Calculations with MACE-MPA-0 in MACE yield the Debye temperature and minimum optical phonon frequency of the 15 crystals that contain lanthanum in the table. The mean atomic mass is not a result of the calculations but follows from the formula.

| crystal | elastic Debye temperature (K) | mean atomic mass (u) | min. optical phonon at Γ (cm⁻¹) |
|---|---|---|---|
| NaLaNb2O6 (P4/mmm) | 448.33 | 44.4 | -104.74 |
| La3Al2RuO9 (P4/mmm) | 516.34 | 47.7 | 37.16 |
| LaAl3O6 (R3) | 660.27 | 31.6 | 130.51 |
| Sr2LaTaP4 (C2/m) | 304.22 | 77.4 | -61.72 |
| LaTa2AlO8 (C2) | 391.10 | 54.6 | 82.74 |
| LaGa2 (P6/mmm) | 315.03 | 92.8 | 40.80 |
| LaCeO3 (P3m1) | 267.75 | 65.4 | 83.17 |
| Li2LaGa (Heusler) | 298.24 | 55.6 | 101.83 |
| LaTiSi (I4_1md) | 251.50 | 71.6 | 70.30 |
| LaMg2Ge2 (P-3m1) | 272.85 | 66.6 | 84.07 |
| LaTaPb2O6 (C2/m) | 272.64 | 83.0 | -47.25 |
| La3AlO6 (Cm) | 397.75 | 54.0 | 70.08 |
| La3In (Cu3Au type) | 188.02 | 132.9 | 40.30 |
| LaMg2NbO6 (C2/m) | 421.82 | 37.6 | -136.02 |
| LaAl6 (P4/nbm) | 318.90 | 43.0 | 38.54 |

No crystal in the table exceeds the Debye temperature of LaAl3O6 (660.27 K), and none falls below that of La3In (188.02 K). Crystals with a higher Debye temperature tend to have a lower mean atomic mass. The tendency does not hold for LaGa2 and LaCeO3: the Debye temperature of LaGa2 is higher (315.03 K against 267.75 K), but its mean atomic mass, 92.8 u, is higher than that of LaCeO3, 65.4 u. The 5 crystals that contain aluminium have a mean Debye temperature of 456.87 K, the others one of 304.04 K. Although the Debye temperature of LaGa2 (315.03 K) is close to that of LaAl6 (318.90 K), their mean atomic mass differs clearly: 92.8 u against 43.0 u.

In the table below, negative frequencies denote imaginary modes, which show that the structure is not stable in this form. Some of these crystals exist only on paper, and calculations of this kind cannot show whether all of them can be made.